The table holds calculated density, volume per atom and formation energy. It covers 17 crystals of space group P3m1. The calculations used rev-vdW-DF2 in VASP 6.6.1. Mean atomic mass comes from the chemical formula alone, not from the calculations.

| crystal | density (g/cm³) | volume per atom (Å³) | mean atomic mass (u) | formation energy (eV/atom) |
|---|---|---|---|---|
| ZrWMoO8 | 4.63 | 16.274 | 45.36 | −2.560 |
| HfCdGe2O5 | 6.42 | 14.834 | 57.35 | −1.704 |
| Re4Te7Se | 9.42 | 25.218 | 143.08 | 0.189 |
| Lu2AlAuSe5 | 7.53 | 23.741 | 107.64 | −1.078 |
| Zn3SiSe | 5.09 | 19.763 | 60.64 | 0.044 |
| Nb2Si6Ge3C5 | 4.62 | 14.210 | 39.52 | 0.105 |
| BePbSeS | 5.60 | 24.264 | 81.81 | −0.553 |
| Ti3MoSe6S2 | 5.17 | 20.804 | 64.79 | −0.999 |
| MoSbS3 | 4.96 | 21.023 | 62.78 | −0.217 |
| Re4Te2SeS5 | 8.76 | 19.569 | 103.28 | −0.196 |
| TlAuAsCl | 6.83 | 31.119 | 127.93 | −0.141 |
| GaInSbBr | 5.00 | 32.070 | 96.55 | −0.215 |
| Zr2HfSe3S3 | 5.42 | 23.632 | 77.11 | −1.538 |
| Mo4Te3SeS4 | 6.48 | 20.786 | 81.15 | −0.642 |
| GaIn3Te2SeS | 5.24 | 30.918 | 97.55 | −0.373 |
| W2Te2SeS | 9.21 | 22.054 | 122.32 | −0.350 |
| GePb6C5 | 9.11 | 20.895 | 114.66 | 1.321 |

GaInSbBr has the largest volume per atom in the table, 32.070 Å³. Nb2Si6Ge3C5 has the smallest volume per atom, 14.210 Å³. The volume per atom and the mean atomic mass tend to rise together. A larger volume per atom usually comes with a higher mean atomic mass. Not every pair fits. For BePbSeS the volume per atom is 24.264 Å³ and the mean atomic mass is 81.81 u. For GePb6C5 they are 20.895 Å³ and 114.66 u. The mean atomic mass of BePbSeS is lower, although its volume per atom is larger.